Point defects in crystals that contain oxygen: distance to the site's neighbours and change in volume per atom

Listed here are 9 point defects in crystals that contain oxygen with their distance to the site's neighbours and change in volume per atom. The values come from calculations with SevenNet-l3i5, run in SevenNet 0.13.0.

| crystal | crystal structure | defect | mean distance to neighbours (Å) | change in volume (%) |
|---|---|---|---|---|
| ZnIn4CdO8 | F-43m | 6.25% N | 2.163 | 0.57 |
| LuVO4 | I4_1/a | 6.25% Se | 2.377 | 6.48 |
| Mg4ZnO5 | R-3m | H-doped, cell of 40 atoms | 2.148 | 0.38 |
| CoPdSO | R3m | N-doped, cell of 28 atoms | 1.962 | −0.72 |
| Ti3O | P-31c | N-doped, cell of 48 atoms | 2.102 | 0.34 |
| AlAgO2 | P6_3/mmc | 12.5% Hg, +1% biaxial strain in the (0001) plane | 2.175 | 1.22 |
| GeO2 | P4_2/mnm | N-doped, cell of 24 atoms | 1.894 | 0.42 |
| ZrTiO4 | Pmma | 12.5% Nb | 2.025 | 1.01 |
| TiO2 | P3_121 | F-doped, cell of 27 atoms | 1.968 | 0.48 |

The change in volume per atom ranges from −0.72 % for N-doped CoPdSO to 6.48 % for LuVO4 with 6.25% Se. A larger distance to the site's neighbours goes, on the whole, with a larger change in volume per atom. Against the trend, H-doped Mg4ZnO5 combines a larger distance to the site's neighbours than ZrTiO4 with 12.5% Nb (2.148 Å versus 2.025 Å) with a smaller change in volume per atom (0.38 % versus 1.01 %).